Below are the elastic constant C11 and mean nearest-neighbour distance of 7 crystals of space group Fm-3m, as calculated using MEAM in LAMMPS 22 Jul 2025. Mean atomic mass is included for reference. It is set by the formula and is not a calculated quantity.

```
crystal	mean atomic mass (u)	C11 (GPa)	mean nearest-neighbour distance (Å)
CoNi7	58.72	272.8	2.49
Co7Ni	58.90	308.6	2.50
FeCoNi6	58.37	260.4	2.51
MnFeCo6	58.05	272.1	2.52
MnFeNi6	57.87	243.2	2.52
Co7Pt	75.95	305.7	2.58
CoPt7	178.06	333.6	2.75
```

Crystals whose mean atomic mass is higher mostly show a higher elastic constant C11 as well. FeCoNi6 and MnFeCo6 are an exception: the mean atomic mass of FeCoNi6 is higher (58.37 u against 58.05 u), but its elastic constant C11 of 260.4 GPa is lower than that of MnFeCo6 (272.1 GPa). The elastic constant C11 ranges from 243.2 GPa for MnFeNi6 to 333.6 GPa for CoPt7.